**Comparing crystals that contain niobium by maximum atomic spin moment and formation energy**

The following table holds results for 6 crystals that contain niobium, namely their maximum atomic spin moment and formation energy. These were computed with PBE in GPAW. The mean atomic mass follows from the formula of each crystal, so it is known before any calculation is run.

| crystal | structure | max. spin moment of an atom (μB) | mean atomic mass (u) | formation energy (eV/atom) |
|---|---|---|---|---|
| TaNbCo4 | P-6m2 | 0.809 | 85 | −0.19 |
| TaNb3Co8 | R3m | 0.272 | 78 | −0.18 |
| NbCo6Mo | P4/mmm | 0.285 | 68 | −0.10 |
| TaNb2VO8 | P-1 | 2.005 | 45 | −2.55 |
| TiNbO4 | P2_1 | 0.320 | 34 | −2.76 |
| ZrTi2NbO8 | P-1 | 0.222 | 34 | −2.98 |

In this table, a higher formation energy mostly goes along with a higher mean atomic mass. This does not hold for NbCo6Mo and TaNbCo4. Although NbCo6Mo has the higher formation energy of the two (−0.10 eV/atom against −0.19 eV/atom), its mean atomic mass is lower, at 68 u against 85 u. The 3 crystals that contain oxygen have a mean formation energy of −2.76 eV/atom, against −0.16 eV/atom for the rest.